# Density and volume per atom for crystals of space group P3m1

For this exercise, 19 crystals of space group P3m1 were calculated with r2SCAN+D3(BJ) in VASP 6.6.1, and the table gives their density and volume per atom. The mean atomic mass in the table is simply derived from the formula of each crystal.

| crystal | density (g/cm³) | mean atomic mass (u) | volume per atom (Å³) |
|---|---|---|---|
| AlIn2B3N6 | 4.8 | 31 | 10.819 |
| Al3SbP2 | 3.2 | 44 | 22.939 |
| Al2Ga2Se3S | 4.0 | 58 | 23.873 |
| Nb4TeS7 | 4.9 | 60 | 20.385 |
| K4Ga4Se7S | 3.6 | 64 | 29.405 |
| Na2Ga2TeSe3 | 4.1 | 69 | 28.120 |
| TiSnSe3S | 5.2 | 73 | 23.356 |
| Ge11Sn | 5.4 | 76 | 23.593 |
| In4SeS3 | 4.8 | 79 | 27.239 |
| WSnSeS3 | 6.4 | 80 | 20.732 |
| TaW3SeS7 | 7.7 | 86 | 18.587 |
| NbWSe3S | 7.3 | 91 | 20.593 |
| SnSbCl | 5.0 | 92 | 30.538 |
| SbAs5Te7Se2 | 6.2 | 103 | 27.487 |
| In2TeSe | 5.5 | 109 | 32.697 |
| Sb8TeSe3 | 6.4 | 112 | 28.806 |
| NbPt2Te3Se3 | 8.5 | 123 | 23.998 |
| Re4Te3Se5 | 9.3 | 127 | 22.659 |
| Lu2Bi2AsCl | 8.6 | 146 | 28.208 |

Looking down the density column, the largest value belongs to Re4Te3Se5 (9.3 g/cm³) and the smallest to Al3SbP2 (3.2 g/cm³). As a rule, the density and the mean atomic mass rise together here, although the rule need not hold for every pair. Not every pair follows this. Although TaW3SeS7 has a higher density than In2TeSe (7.7 g/cm³ against 5.5 g/cm³), its mean atomic mass is lower (86 u against 109 u). The lower density of In2TeSe comes from its volume per atom of 32.697 Å³, against 18.587 Å³ for TaW3SeS7. This holds even though its atoms are heavier on average. Splitting the table helps: the 3 crystals that contain gallium average 3.9 g/cm³ in density, while the others average 6.2 g/cm³.